Summary of volume per atom and density in crystals of two elements

The table lists the volume per atom and density of 15 crystals of two elements, calculated with PET-OMAD-S in UPET.

| crystal | structure | volume per atom (Å³) | density (g/cm³) |
|---|---|---|---|
| RuGe | Pnma | 14.43 | 10.0 |
| Ir3Ru4 | P3m1 | 13.61 | 17.1 |
| HgTe | zinc blende | 34.66 | 7.9 |
| MgZn2 | P6_3/mmc | 15.85 | 5.4 |
| NbAu7 | Im-3m | 17.10 | 17.9 |
| OsSb2 | Pnnm | 21.23 | 11.3 |
| VC | P6_3/mmc | 10.32 | 5.1 |
| PtIr7 | Fmm2 | 14.17 | 22.6 |
| NbW | Cmme | 16.56 | 13.9 |
| HfO2 | fluorite | 10.58 | 11.0 |
| AlCu | WC type | 13.22 | 5.7 |
| LiPt7 | Fm-3m | 14.54 | 19.6 |
| Ni2Ge | P6_3/mmc | 11.41 | 9.2 |
| Hg3As2 | Pn-3m | 26.46 | 9.4 |
| CaHg | CsCl type | 25.71 | 7.8 |

- In this set, the volume per atom is largest for HgTe (34.66 Å³) and smallest for VC (10.32 Å³).
- No clear link between volume per atom and density appears in these data.
- In g/cm³, the density is 1.6605 times the mean atomic mass in u divided by the volume per atom in Å³.
- For the 3 crystals that contain mercury, the mean volume per atom is 28.94 Å³, compared with 14.42 Å³ for all other entries.